# Results for crystals that contain aluminium: calculated volume per atom, elastic constant C11, elastic constant C33 and formation energy

This table reports calculated volume per atom, elastic constant C11, elastic constant C33 and formation energy for 16 crystals that contain aluminium. All values come from PET-OMat-S calculations performed in UPET 0.3.1.

| crystal | volume per atom (Å³) | C11 (GPa) | C33 (GPa) | formation energy (eV/atom) |
|---|---|---|---|---|
| AlCu5AgSn (R3m) | 14.49 | 182.2 | 104 | -0.01 |
| TiAl4Co (R-3m) | 17.37 | 69.8 | 141 | -0.04 |
| Al3AsSe3 (R3m) | 23.98 | 59.8 | 27 | -0.07 |
| Mn2AlAu (P4/mmm) | 15.04 | 90.2 | 165 | -0.10 |
| AlGaIn2Sb4 (P3m1) | 33.31 | 69.2 | 82 | -0.11 |
| Al3Ga3Sb5P (P3m1) | 28.61 | 88.0 | 104 | -0.15 |
| AlGaSbP3 (P3m1) | 24.00 | 97.5 | 88 | -0.16 |
| Ti2AlCu (I4/mmm) | 15.20 | 149.4 | 157 | -0.24 |
| Al4Pt2Ru2Mo (P3m1) | 17.40 | 153.0 | 190 | -0.29 |
| Al3Ga3SbP5 (P3m1) | 22.23 | 122.6 | 154 | -0.40 |
| BaTiAl4Au4 (P4mm) | 20.66 | 107.3 | 89 | -0.42 |
| Al7Ni2Cu3Ru2 (P4mm) | 13.01 | 205.4 | 215 | -0.48 |
| TiNb3Al2Rh6 (P-3m1) | 15.42 | 246.8 | 287 | -0.59 |
| TaAlN (P4/nmm) | 13.41 | 349.2 | 171 | -0.61 |
| Al5GaP2N4 (P31m) | 13.73 | 238.5 | 258 | -0.81 |
| ScAlN2 (P4/mmm) | 10.21 | 454.2 | 369 | -1.44 |

Of all entries, ScAlN2 has the highest elastic constant C33 and Al3AsSe3 the lowest elastic constant C33, at 369 GPa and 27 GPa respectively. For most pairs of crystals in the table, the one with the higher elastic constant C33 also has the higher elastic constant C11. Mn2AlAu and AlCu5AgSn go against this tendency. Mn2AlAu has the higher elastic constant C33 of the two (165 GPa against 104 GPa). Yet its elastic constant C11 is lower: 90.2 GPa against 182.2 GPa. The comparison of TiAl4Co with AlGaSbP3 gives a further exception. With 141 GPa, the elastic constant C33 of TiAl4Co is higher than the 88 GPa of AlGaSbP3, whereas the elastic constant C11 of TiAl4Co, at 69.8 GPa, is lower than that of AlGaSbP3, at 97.5 GPa. The 3 crystals that contain nitrogen have a mean elastic constant C33 of 266 GPa, compared with 139 GPa for the remaining ones.